Results for crystals of space group Pmna that contain oxygen: lattice parameter b and net spin moment per atom

Below are the lattice parameter b and net spin moment per atom of 13 crystals of space group Pmna that contain oxygen. They were calculated, not measured. The method was PBE+U, and the program was VASP. Mean atomic masses come from the formulas alone. No calculation was needed for them.

| crystal | b (Å) | net moment per atom (μB) | mean atomic mass (u) |
|---|---|---|---|
| NaMn5O8 | 6.239 | 1.429 | 30.41 |
| LiCo5O8 | 5.714 | 0.000 | 30.69 |
| LiGa3Fe2O8 | 5.898 | 0.000 | 32.56 |
| LiGa3Co2O8 | 5.706 | 0.000 | 33.00 |
| FeAs2O6 | 4.999 | 0.444 | 33.52 |
| NaMn2Ga3O8 | 6.115 | 0.000 | 33.57 |
| NaGa3Co2O8 | 6.032 | 0.000 | 34.14 |
| NaCrGa4O8 | 5.968 | 0.214 | 34.42 |
| V5AgO8 | 6.221 | 0.714 | 35.04 |
| Cr5AgO8 | 6.449 | 1.071 | 35.42 |
| Fe5AgO8 | 6.125 | 0.357 | 36.79 |
| Cr2Ga3AgO8 | 6.470 | 0.429 | 39.22 |
| Cr5TlO8 | 6.551 | 1.214 | 42.31 |

The lattice parameter b and the net spin moment per atom tend to rise together. This holds for most, though not necessarily all, entries. Compare NaMn2Ga3O8 with FeAs2O6. NaMn2Ga3O8 has the larger lattice parameter b of the two, 6.115 Å against 4.999 Å. Its net spin moment per atom is still smaller, 0.000 μB against 0.444 μB. This pair is an exception. Split the table into the 6 crystals that contain gallium and the others. The mean net spin moment per atom is 0.107 μB in the first group. It is 0.747 μB in the second. NaMn5O8 and V5AgO8 are close in lattice parameter b, with 6.239 Å and 6.221 Å. They are far apart in net spin moment per atom, with 1.429 μB and 0.714 μB.